For 8 crystals of space group P3m1, density and volume per atom were calculated with r2SCAN using VASP. The results are given below. Unlike the other columns, the mean atomic mass does not come from the calculations but from the formula.

| crystal | density (g/cm³) | volume per atom (Å³) | mean atomic mass (u) |
|---|---|---|---|
| Si5Ge5C2 | 4.0 | 18.04 | 44 |
| Al2GaAs3 | 4.2 | 22.85 | 58 |
| Al2GaN3 | 4.3 | 10.75 | 28 |
| ZnSnN2 | 6.5 | 13.63 | 53 |
| Zr2WMo3N6 | 9.5 | 10.72 | 62 |
| In2NiAgAu | 10.3 | 19.04 | 119 |
| NbWMoC3 | 10.6 | 10.68 | 68 |
| TaWCN | 15.2 | 10.68 | 98 |

A larger volume per atom mostly goes with a lower density in this table. In2NiAgAu and Al2GaN3 do not follow this tendency. In2NiAgAu has the larger volume per atom (19.04 Å³ against 10.75 Å³), but its density is higher (10.3 g/cm³ against 4.3 g/cm³).

Comparing In2NiAgAu and Al2GaN3: In2NiAgAu has the larger volume per atom but also the heavier atoms on average (119 u against 28 u). Since density is mean atomic mass divided by volume per atom, the mass difference decides, and In2NiAgAu is denser. The mean volume per atom is 11.45 Å³ among the 4 crystals that contain nitrogen and 17.65 Å³ among the rest. Whether each of these crystals can actually be made is not established by calculations of this kind, and some are known only on paper.